### Crystals of space group Cm: calculated density, band gap and mean nearest-neighbour distance

Using PBEsol in VASP 6.6.1, we calculated the density, band gap and mean nearest-neighbour distance of 14 crystals of space group Cm, which the table below summarizes.

```
crystal         density (g/cm³)  band gap (eV)  mean nearest-neighbour distance (Å)
TaNb2CoRu8               12.183           0.00                                 2.68
Cd2Sn2Pb2TeSe5            7.302           0.00                                 2.90
ZnAu2SnSe3S               7.196           0.00                                 2.42
In3TlBi2Sb2               6.824           0.00                                 2.85
Zn4Hg4Se3S5               6.484           0.23                                 2.40
Si2SnPbC2                 6.241           0.00                                 2.09
Zr2HfSi2GeN8              6.088           0.47                                 1.84
Si4GeSn2PbC4              5.538           0.00                                 2.06
Y2HfSiO7                  5.218           4.65                                 1.85
Mg2Zn5CdO8                5.174           0.81                                 1.98
MgCd5SeS5                 4.576           1.20                                 2.51
CaNbVO6                   4.021           2.61                                 1.85
Al6SbAs5                  3.811           0.97                                 2.47
Al7Ga2As6P3               3.650           1.29                                 2.41
```

A larger band gap is, in most cases, accompanied by a lower density. Compared with Al6SbAs5, Y2HfSiO7 has a larger band gap (4.65 eV against 0.97 eV) but a higher density (5.218 g/cm³ against 3.811 g/cm³), contrary to the trend. Crystals that contain oxygen, 3 in number, have a mean band gap of 2.69 eV, whereas the others have one of 0.38 eV.

Compared with measurement, band gaps from PBEsol are usually too small.